## A table of crystals that contain platinum with formation energy and Young's modulus

Here are 11 crystals that contain platinum. We calculated their formation energy and Young's modulus with PET-OMat-S, using UPET. Everything is calculated except the mean atomic mass. That one you read off the formula.

| crystal | structure | formation energy (eV/atom) | Young's modulus (GPa) | mean atomic mass (u) |
|---|---|---|---|---|
| Fe3CoPt8 | P2/m | -0.210 | 229.18 | 148.9 |
| Pt3Si2 | Cmcm | -0.670 | 190.95 | 128.3 |
| Pd3Pt3SiGe2 | Pm | -0.540 | 107.27 | 119.8 |
| Zn3Pt2 | P6_3/mmc | -0.313 | 51.97 | 117.3 |
| Pt8SeS7 | P1 | -0.377 | 130.97 | 116.5 |
| MnFe2PdPt2 | P4/mmm | -0.209 | 183.13 | 110.5 |
| FeNi2Pt | Pmmm | -0.108 | 210.13 | 92.1 |
| Sr4Ca2Li3Pt3 | P1 | -0.511 | 30.02 | 86.4 |
| TiAl2Pt | Pmn2_1 | -0.709 | 114.87 | 74.2 |
| Na4PdPtAs4 | C2/m | -0.419 | 32.32 | 69.3 |
| Al8CoPtRh4Ru2 | I4mm | -0.922 | 253.47 | 67.7 |

The Young's modulus runs from 30.02 GPa for Sr4Ca2Li3Pt3 up to 253.47 GPa for Al8CoPtRh4Ru2. The mean atomic mass doesn't tell you much about the Young's modulus here. They aren't related in any clear way. Now group them. Crystals that contain iron: 3 of them, mean Young's modulus 207.48 GPa. All the others: mean Young's modulus 113.98 GPa.

One thing to keep in mind. These calculations do not tell us whether every one of these crystals can be made. Some exist only on paper.